Calculated distance to the site's neighbours, change in volume per atom and maximum gap near the Fermi level of point defects in crystals that contain arsenic

Values: distance to the site's neighbours, change in volume per atom and maximum gap near the Fermi level of 10 point defects in crystals that contain arsenic, obtained from PBEsol calculations run in GPAW.

| crystal | crystal structure | defect | mean distance to neighbours (Å) | change in volume (%) | max. gap near the Fermi level (eV) |
|---|---|---|---|---|---|
| CsCdAs3O6 | R3 | 8.33% F | 1.81 | 8.458 | 1.7 |
| Al2GaAs3 | Imm2 | 10% Si | 2.40 | −0.331 | 1.2 |
| Ga3AlAs4 | Amm2 | 16.7% Ge | 2.48 | 0.826 | 0.5 |
| Ga2InAs3 | I-4m2 | Ti-doped, cell of 30 atoms | 2.48 | −1.040 | 0.6 |
| GaAlAs2 | Cm | 12.5% Se, −0.8% biaxial strain in the (100) plane | 2.54 | 0.712 | 0.6 |
| Al3As2P | P3m1 | 8.33% Sn | 2.60 | 1.587 | 1.1 |
| MgGa2SnAs4 | I-42m | Cd-doped, cell of 40 atoms | 2.61 | 0.792 | 0.3 |
| Al2In2AsP3 | Pm | Se-doped, cell of 32 atoms | 2.62 | 0.423 | 1.0 |
| AlAs | wurtzite | Te-doped, cell of 36 atoms | 2.69 | 1.431 | 1.5 |
| Ca2AsCl | P3m1 | Sc-doped, +1.5% biaxial strain in the (0001) plane, cell of 36 atoms | 2.81 | −0.647 | 1.7 |

No clear link between change in volume per atom and distance to the site's neighbours appears in these values. The change in volume per atom is largest for CsCdAs3O6 with 8.33% F, at 8.458 %, and smallest for Ti-doped Ga2InAs3, at −1.040 %.